### Table of bulk modulus and elastic constant C13: crystals that contain tin

Listed here are the bulk modulus and elastic constant C13 of 12 crystals that contain tin, as obtained from SevenNet-l3i5 calculations run in SevenNet.

| crystal | structure | bulk modulus (GPa) | C13 (GPa) |
|---|---|---|---|
| GeSnC14 | P-4m2 | 248.49 | 177 |
| TiGe2SnO6 | P4/mmm | 185.55 | 118 |
| ZrGe2SnO6 | P4/mmm | 166.24 | 95 |
| TiMn2SnO6 | R3 | 154.89 | 103 |
| Ba3Zr2SnO9 | P-3m1 | 148.27 | 93 |
| TaNb3Ge4Sn2Sb2 | I4mm | 132.26 | 71 |
| CoCu5Sn6 | R-3 | 79.43 | 61 |
| Si5Sn | P3m1 | 69.06 | 40 |
| Si2Ge3Sn | P3m1 | 66.21 | 44 |
| Sn5Te2S3 | R-3m | 49.60 | 40 |
| SnPb4Se5 | I4/mmm | 45.71 | 17 |
| SnSb2O6 | R3 | 39.10 | 0 |

In most cases, the crystals with a higher bulk modulus are also those with a higher elastic constant C13. One exception is ZrGe2SnO6. Its bulk modulus is higher than that of TiMn2SnO6 (166.24 GPa against 154.89 GPa), and still its elastic constant C13, at 95 GPa, is lower than that of TiMn2SnO6, at 103 GPa.